Crystals of space group P-6m2, with calculated Fermi velocity and density of states near the Fermi level

Listed below are 9 crystals of space group P-6m2 together with their Fermi velocity and density of states near the Fermi level. The values come from revPBE calculations performed in GPAW 26.7.0. The crystal structures used here had previously been relaxed with PBE. Unlike the other columns, the mean atomic mass is obtained from the formula rather than from the calculations.

```
crystal  mean Fermi velocity (×10⁵ m/s)  mean atomic mass (u)  DOS within 0.2 eV of the Fermi level (states/eV per atom)
NaInPCl                             1.9                    51                                                      1.227
LiInPCl                             2.2                    47                                                      0.845
InCo2Sb                             4.2                    89                                                      0.773
Cr2AsP                              3.5                    52                                                      0.629
InCuPCl                             4.4                    61                                                      0.563
WMoSb2                              4.9                   131                                                      0.520
Cr2BiP                              3.8                    86                                                      0.509
InAu2Sb                             9.4                   158                                                      0.358
InCu2Sb                             9.7                    91                                                      0.320
```

The highest Fermi velocity in the table belongs to InCu2Sb (9.7 ×10⁵ m/s), and the lowest to NaInPCl (1.9 ×10⁵ m/s). There is a general tendency for the mean atomic mass to increase along with the Fermi velocity, with some departures from it.

A case that does not fit is the comparison of LiInPCl (Fermi velocity 2.2 ×10⁵ m/s, mean atomic mass 47 u) with NaInPCl (Fermi velocity 1.9 ×10⁵ m/s, mean atomic mass 51 u), where the higher Fermi velocity is accompanied by a lower mean atomic mass. A mean Fermi velocity of 3.2 ×10⁵ m/s is found for the 5 crystals that contain phosphorus, against 7.0 ×10⁵ m/s for all other entries.